**Crystals that contain tantalum: minimum optical phonon frequency, formation energy and bulk modulus**

We calculated the minimum optical phonon frequency, formation energy and bulk modulus of 7 crystals that contain tantalum with PET-OMat-S. The calculations used UPET 0.3.1. The table gives the results.

```
crystal            min. optical phonon at Γ (cm⁻¹)  formation energy (eV/atom)  bulk modulus (GPa)
TaAlGa2 (I-4m2)                              97.71                      -0.237               133.0
Ta2Cu3 (I4/mmm)                              83.57                       0.107               163.6
TaNb3As2P2 (Pmm2)                            74.26                      -0.788               174.9
HfTaSiC (R3m)                               112.23                      -0.580               176.9
TiTaN (P3m1)                                145.02                      -1.157               220.7
TaNb5C5 (Cm)                                148.70                      -0.607               235.3
Ta2W3MoC6 (Cm)                              129.45                      -0.223               336.4
```

Ta2W3MoC6 has the highest bulk modulus, 336.4 GPa. TaAlGa2 has the lowest bulk modulus, 133.0 GPa. Crystals with a higher bulk modulus tend to have a higher minimum optical phonon frequency. TaNb3As2P2 and TaAlGa2 go against this trend. The bulk modulus of TaNb3As2P2 is higher (174.9 GPa against 133.0 GPa). Yet its minimum optical phonon frequency is lower: 74.26 cm⁻¹ against 97.71 cm⁻¹.